Computed density, mean nearest-neighbour distance, maximum atomic spin moment and Fermi velocity of crystals that contain tellurium

This table gives the density, mean nearest-neighbour distance, maximum atomic spin moment and Fermi velocity of 10 crystals that contain tellurium. The values are results of calculations with PBEsol in Quantum ESPRESSO 7.5.

```
crystal                density (g/cm³)  mean nearest-neighbour distance (Å)  max. spin moment of an atom (μB)  mean Fermi velocity (×10⁵ m/s)
VAgTe2 (R-3m)                      7.5                                2.806                             2.038                           1.695
Cr2SbTe (P-6m2)                    7.3                                2.721                             2.909                           4.162
CrCuTeSe (P3m1)                    7.2                                2.630                             2.927                           3.368
CrCoTeSe (P3m1)                    7.4                                2.569                             3.072                           2.541
MnCoTe (half-Heusler)              8.3                                2.508                             3.374                           4.475
MnCoTe2 (P-3m1)                    8.2                                2.638                             3.375                           3.136
CrTe (rock salt)                   6.7                                2.813                             3.656                           6.861
RbMnTe2 (I-4m2)                    4.9                                2.881                             3.756                           3.922
Mn2TeSe (P-4m2)                    4.8                                2.566                             4.168                           2.292
MnTe (wurtzite)                    4.9                                2.716                             4.318                           1.326
```

Among these crystals, the maximum atomic spin moment of MnTe is largest, namely 4.318 μB. That of VAgTe2 is smallest, namely 2.038 μB. An inverse trend is visible. Crystals with a larger maximum atomic spin moment mostly show a lower density. Not every pair follows this. MnCoTe has a maximum atomic spin moment of 3.374 μB, and Cr2SbTe one of 2.909 μB. The density of MnCoTe is higher, however, at 8.3 g/cm³ compared with 7.3 g/cm³. The 5 crystals that contain manganese have a mean maximum atomic spin moment of 3.798 μB. For the others, the mean is 2.920 μB.